**Work function and maximum atomic spin moment of films with (110) faces**

Below are 17 films with (110) faces with their work function and maximum atomic spin moment, all computed at the PBEsol level using VASP.

| crystal | crystal structure | film | work function (eV) | max. spin moment of an atom (μB) |
|---|---|---|---|---|
| Mn2CoGe(110) | F-43m | 4.0 Å | 4.33 | 3.669 |
| MnZn(110) | CsCl type | 10.4 Å | 4.75 | 3.361 |
| FeCo2Pt3(110) | P4/mmm | 3.8 Å | 5.22 | 3.081 |
| MnGa(110) | P4/mmm | 9.4 Å | 4.61 | 3.047 |
| Mn5Al3Co10Sn2(110) | – | 10 Å, Sn at the surface | 4.63 | 2.844 |
| ZnFeNi2(110) | Pmmm | 6.1 Å | 4.94 | 2.835 |
| FeCo(110) | – | 10 Å, Co at the surface | 4.95 | 2.822 |
| Fe3Co5Ag2(110) | – | 10 Å, Ag at the surface | 4.86 | 2.662 |
| Fe3Sn(110) | Fm-3m | 8.4 Å | 4.60 | 2.615 |
| AlFe3(110) | Fm-3m | 6.0 Å | 4.84 | 2.371 |
| Co4Rh(110) | I4/m | 11.9 Å | 4.39 | 1.967 |
| CoNiPt(110) | I4mm | 9.3 Å | 5.20 | 1.956 |
| CoCu3(110) | Pmmm | 8.1 Å | 4.98 | 1.613 |
| Al3Fe2(110) | – | 7 Å, Fe at the surface | 4.86 | 1.221 |
| V2MnFe(110) | P4/mmm | 6.0 Å | 4.82 | 1.023 |
| NiPd(110) | – | 9 Å, Pd at the surface | 5.08 | 0.857 |
| CeAlSi(110) | I4_1md | 4.4 Å | 3.51 | 0.766 |

Within this set, maximum atomic spin moment and work function appear unrelated. The largest work function in the table belongs to FeCo2Pt3(110) (5.22 eV), the smallest to CeAlSi(110) (3.51 eV). Averaged over the 3 entries that contain nickel, the work function is 5.07 eV. For the rest it is 4.67 eV.